Below are calculated elastic constant C12, formation energy and volume per atom for 8 crystals of four elements. Method: PBE, program: VASP.

```
crystal       structure  C12 (GPa)  formation energy (eV/atom)  volume per atom (Å³)
Ba2ZrNbO6        P4/mmm         84                      -3.055                 14.64
NaLiV2O4          P-3m1        108                      -2.260                  9.01
MgGa4CdO8         F-43m        134                      -1.870                 11.42
NbCr2MoN2          P4mm        265                      -0.525                 10.96
ZnCd2Te2Se         P3m1         29                      -0.507                 31.76
Al4AsPS3          P-6m2         72                      -0.442                 19.69
TiAl5CoW         P4/mmm        151                      -0.183                 14.72
Ga2In3Sb2As3        R3m         30                      -0.182                 29.90
```

There is a rough inverse trend. A higher elastic constant C12 usually comes with a smaller volume per atom. This does not hold for TiAl5CoW and NaLiV2O4, though: the elastic constant C12 of TiAl5CoW is higher (151 GPa compared with 108 GPa), yet its volume per atom is larger than that of NaLiV2O4 (14.72 Å³ compared with 9.01 Å³). The highest elastic constant C12 belongs to NbCr2MoN2 (265 GPa), the lowest to ZnCd2Te2Se (29 GPa). Volumes from PBE tend to be a little larger than measured ones, which makes the densities a little too low.